Formation energies computed for a set of crystals of space group C2/m

The values of formation energies shown here for 11 crystals of space group C2/m were obtained from calculations with PBEsol, run in VASP. The mean atomic mass depends only on the formula of a crystal and is therefore not part of the calculated results.

| crystal | mean atomic mass (u) | formation energy (eV/atom) |
|---|---|---|
| Zr3HfO8 | 48.3 | −3.53 |
| Pb10SeS9 | 122.0 | −0.55 |
| LiNb2AgTe6 | 106.6 | −0.44 |
| Sb4Te3Se2S | 106.0 | −0.18 |
| Nb4C3N2 | 48.4 | −0.56 |
| Ti2TaNb2N5 | 53.3 | −1.51 |
| K2LaYTe4 | 102.1 | −1.42 |
| Ca2YRuO6 | 36.6 | −2.54 |
| CdAuP3 | 80.5 | −0.04 |
| VO2 | 27.6 | −2.47 |
| TiMnSi2Pb2 | 95.6 | 0.19 |

Crystals with a higher formation energy tend to have a higher mean atomic mass as well, though not in every case. The tendency does not hold for TiMnSi2Pb2 and Pb10SeS9. Although the formation energy of TiMnSi2Pb2 is higher (0.19 eV/atom compared with −0.55 eV/atom), its mean atomic mass of 95.6 u is lower than the 122.0 u of Pb10SeS9. The comparison of CdAuP3 with LiNb2AgTe6 also runs against the tendency. The formation energy of CdAuP3 is higher (−0.04 eV/atom versus −0.44 eV/atom), but its mean atomic mass is lower (80.5 u versus 106.6 u). Pb10SeS9 and Nb4C3N2 have nearly the same formation energy (−0.55 eV/atom and −0.56 eV/atom), yet their mean atomic masses differ clearly: 122.0 u and 48.4 u. Of the crystals in the table, 3 contain oxygen. Their mean formation energy is −2.85 eV/atom, against −0.56 eV/atom for the others. In formation energy, the table spans from Zr3HfO8, at −3.53 eV/atom, up to TiMnSi2Pb2, at 0.19 eV/atom.